The table we put together listed the work function, net spin moment per atom and density of states near the Fermi level of 6 films with (111) faces that contain cobalt, all calculated with PBE in SIESTA.

| crystal | crystal structure | film | work function (eV) | net moment per atom (μB) | DOS within 0.2 eV of the Fermi level (states/eV per atom) |
|---|---|---|---|---|---|
| Co3Cu2(111) | – | 10 Å, Cu at the surface | 4.937 | 1.0 | 0.81 |
| Co2Ir4P3(111) | – | 10 Å, Co at the surface | 3.802 | 0.3 | 0.89 |
| CoPd(111) | – | 8 Å, Pd at the surface | 5.028 | 1.0 | 0.91 |
| Fe2Co3Ni3(111) | – | 8 Å, Co at the surface | 4.817 | 1.6 | 0.97 |
| Co(111) | fcc | 10.2 Å | 4.899 | 1.7 | 1.10 |
| CoRh(111) | – | 8 Å, Rh at the surface | 5.105 | 1.2 | 1.39 |

Of all the crystals, Co(111) had the largest net spin moment per atom, 1.7 μB, and Co2Ir4P3(111) had the smallest net spin moment per atom, 0.3 μB. On the whole, density of states near the Fermi level and net spin moment per atom moved together here. Where the density of states near the Fermi level was higher, the net spin moment per atom was mostly larger. One exception was Co2Ir4P3(111) against Co3Cu2(111). Co2Ir4P3(111) had the higher density of states near the Fermi level (0.89 states/eV per atom against 0.81 states/eV per atom), yet its net spin moment per atom was smaller, 0.3 μB against 1.0 μB.